The 9 crystals of two elements in the table are listed with their density and volume per atom. These were obtained from calculations with PET-OMat-S in UPET. Unlike the other columns, the mean atomic mass is fixed by the chemical formula.

| crystal | structure | density (g/cm³) | volume per atom (Å³) | mean atomic mass (u) |
|---|---|---|---|---|
| AlTl3 | P-6m2 | 9.4 | 28.276 | 160 |
| TiCo5 | R32 | 8.3 | 11.391 | 57 |
| V5Ge3 | I4/mcm | 7.0 | 13.940 | 59 |
| GdS | zinc blende | 5.1 | 30.585 | 95 |
| Si3Sn2 | Imm2 | 4.1 | 26.131 | 64 |
| TiSi2 | Immm | 4.0 | 14.238 | 35 |
| YSc | WC type | 3.9 | 28.706 | 67 |
| SiC3 | R3m | 3.2 | 8.191 | 16 |
| BeO | wurtzite | 2.9 | 7.063 | 13 |

A larger volume per atom generally goes with a higher mean atomic mass. Compare GdS with AlTl3: the volume per atom is 30.585 Å³ and 28.276 Å³, so GdS has the larger volume per atom. The mean atomic mass of GdS (95 u) is nevertheless lower than that of AlTl3 (160 u). For AlTl3, the volume per atom is 28.276 Å³ and the mean atomic mass is 160 u. For YSc, these are 28.706 Å³ and 67 u. The volume per atom is nearly the same, the mean atomic mass clearly is not. Highest value of volume per atom: GdS, 30.585 Å³. Lowest value: BeO, 7.063 Å³.